### Calculated values for magnesium interstitials, maximum gap near the Fermi level and maximum shift of a host atom

This memo covers 7 magnesium interstitials. Their maximum gap near the Fermi level and maximum shift of a host atom come from r2SCAN calculations run in VASP 6.6.1 and are given in the table that follows.

\begin{tabular}{lrrrr}
\hline
crystal & crystal structure & defect & max. gap near the Fermi level (eV) & max. shift of a host atom (Å) \\
\hline
MgSe2O5 & Pbcn & Mg interstitial, cell of 33 atoms & 3.020 & 1.299 \\
Mg4TeSe3 & P-43m & Mg interstitial, cell of 33 atoms & 1.725 & 0.825 \\
MgZnCd4Se6 & Cm & Mg interstitial, cell of 37 atoms & 0.867 & 3.186 \\
MgZnO2 & Pmc2\_1 & Mg interstitial, cell of 33 atoms & 1.905 & 1.140 \\
Mg2Cd3Te5 & R3m & Mg interstitial, cell of 31 atoms & 0.711 & 2.115 \\
MgZn2Se3 & P3m1 & Mg interstitial, cell of 25 atoms & 0.878 & 2.586 \\
MgTiO3 & C2/m & Mg interstitial, cell of 31 atoms & 4.111 & 0.752 \\
\hline
\end{tabular}

In most rows, a larger maximum shift of a host atom is paired with a smaller maximum gap near the Fermi level. Treat this as a tendency, not a rule. A counterexample: the Mg interstitial in MgSe2O5 (maximum shift of a host atom 1.299 Å, maximum gap near the Fermi level 3.020 eV) and the Mg interstitial in Mg4TeSe3 (maximum shift of a host atom 0.825 Å, maximum gap near the Fermi level 1.725 eV). The maximum shift of a host atom of the Mg interstitial in MgSe2O5 is larger, yet its maximum gap near the Fermi level is larger. The largest maximum gap near the Fermi level in the table belongs to the Mg interstitial in MgTiO3, and the smallest maximum gap near the Fermi level belongs to the Mg interstitial in Mg2Cd3Te5. Group the rows into the 3 crystals that contain oxygen and the rest. The first group has a mean maximum gap near the Fermi level of 3.012 eV, the second a mean of 1.045 eV.